The following table gives 8 crystals that contain tin together with their maximum zone-centre phonon frequency without LO shift, elastic constant C13 and elastic constant C44, as obtained from MACE-MPA-0 calculations run in MACE.

```
crystal              max. phonon at Γ, no LO shift (cm⁻¹)  C13 (GPa)  C44 (GPa)
Cs4TiSnI12 (R-3m)                                  178.04       4.33       2.80
InAg6Sn (P-6m2)                                    134.26      48.71      19.69
Ta3SnSe6 (P6_3/mcm)                                241.14      32.08      23.90
ZnSnSe2 (R-3m)                                     141.62      46.55      25.13
CoCu2Ag3Sn6 (P-3m1)                                207.66      47.23      27.30
Si5Ge2SnC4 (R3)                                    601.44      88.02      44.04
PtSi5SnC5 (P3m1)                                   784.83      87.25      74.74
Sr2ZrSnO6 (P4/m)                                   701.76      86.90      82.09
```

A higher elastic constant C44 and a higher maximum zone-centre phonon frequency without LO shift tend to go together in these crystals, even if not every crystal fits the pattern. InAg6Sn and Cs4TiSnI12 are an example that does not fit. Although the elastic constant C44 of InAg6Sn is higher (19.69 GPa, versus 2.80 GPa for Cs4TiSnI12), its maximum zone-centre phonon frequency without LO shift is lower (134.26 cm⁻¹, versus 178.04 cm⁻¹). The maximum zone-centre phonon frequency without LO shift ranges from 134.26 cm⁻¹ for InAg6Sn up to 784.83 cm⁻¹ for PtSi5SnC5.